The table below holds formation energy, density and band gap for 10 crystals of space group C2/m that contain tungsten. All values were calculated with HSE06 using the unnamed plane-wave code.

| crystal | formation energy (eV/atom) | density (g/cm³) | band gap (eV) |
|---|---|---|---|
| SrW2O6 | -2.3800 | 7.273 | 2.6 |
| BaW2O6 | -2.3742 | 7.355 | 2.5 |
| AlWO4 | -2.5172 | 7.730 | 2.3 |
| BaW2S6 | -0.9008 | 5.118 | 1.3 |
| BaW2Se6 | -0.6952 | 6.316 | 1.0 |
| AlWS4 | -0.7033 | 4.951 | 0.6 |
| GaWS4 | -0.4941 | 5.467 | 0.5 |
| Ni2Pt2W | -0.1921 | 17.299 | 0.0 |
| NbW4Mo | -0.0637 | 15.972 | 0.0 |
| AlWSe4 | -0.4855 | 6.794 | 0.0 |

Where the formation energy is higher, the band gap is mostly smaller. SrW2O6 and AlWO4 go against the trend. Formation energy: -2.3800 eV/atom and -2.5172 eV/atom. Band gap: 2.6 eV and 2.3 eV, so the band gap of SrW2O6 is larger.